## Data set of defect formation energy, maximum shift of a host atom and density of states near the Fermi level for point defects in crystals that contain silicon

Each row of the table is one of 16 point defects in crystals that contain silicon, and the columns give the defect formation energy, maximum shift of a host atom and density of states near the Fermi level. All values come from calculations with PBEsol, run in the unnamed plane-wave code.

| crystal | crystal structure | defect | defect formation energy (eV) | max. shift of a host atom (Å) | DOS within 0.4 eV of the Fermi level (states/eV per atom) |
|---|---|---|---|---|---|
| Pt8Si5Ge3 | Cm | Ge-on-Si antisite (next to 1 Ge, 6 Pt and 1 Si), cell of 32 atoms | 0.405 | 0.09 | 0.25 |
| Nb2WSi3C6 | P3m1 | Si vacancy (site 1 of 3), cell of 47 atoms | 5.825 | 0.26 | 0.31 |
| Ni2Pt2Si3Ge | Pm | Si vacancy (next to 4 Ni and 1 Pt), cell of 31 atoms | 1.604 | 0.14 | 0.27 |
| ThCu2Si2 | I4/mmm | Cu vacancy, cell of 24 atoms | 1.087 | 0.09 | 0.31 |
| LaMnSi2 | Cmcm | La vacancy, cell of 31 atoms | 4.617 | 0.10 | 0.55 |
| TiTaSi4 | Amm2 | Si vacancy (site 1 of 4), cell of 29 atoms | −0.219 | 0.27 | 0.32 |
| NiPt3Si4 | Pm | Ni interstitial, cell of 33 atoms | 0.245 | 0.31 | 0.27 |
| PdPt3Si2Ge2 | Pm | Ge vacancy (next to 1 Pd, 5 Pt and 2 Si), cell of 31 atoms | 1.110 | 0.12 | 0.25 |
| Ni2Pd3PtSi3 | Amm2 | Si-on-Ni antisite, cell of 36 atoms | 2.365 | 0.26 | 0.24 |
| SiGeSn2 | P3m1 | Si vacancy (next to 1 Ge and 3 Sn), cell of 31 atoms | 0.895 | 0.83 | 0.24 |
| VW4Si7Ge3 | Cm | Si vacancy (site 3 of 7), cell of 29 atoms | 2.718 | 0.13 | 0.39 |
| NbW2Si6 | C222 | W-on-Nb antisite, cell of 36 atoms | 0.902 | 0.02 | 0.21 |
| CoNiIrSi6 | Imm2 | Co interstitial, cell of 37 atoms | −0.191 | 0.12 | 0.25 |
| HfTiSi4 | F222 | C interstitial, cell of 37 atoms | 1.890 | 0.28 | 0.30 |
| Si4GeC3 | P-4m2 | Si-on-Ge antisite, cell of 32 atoms | −0.221 | 0.04 | 0.17 |
| TiPtSi2 | Pm | Pt-on-Ti antisite (site 2 of 4), cell of 32 atoms | −0.823 | 0.09 | 0.56 |

Knowing the defect formation energy of a crystal in this set does not tell you much about its maximum shift of a host atom. The defect formation energy ranges from −0.823 eV for the Pt-on-Ti antisite in TiPtSi2 to 5.825 eV for the Si vacancy in Nb2WSi3C6.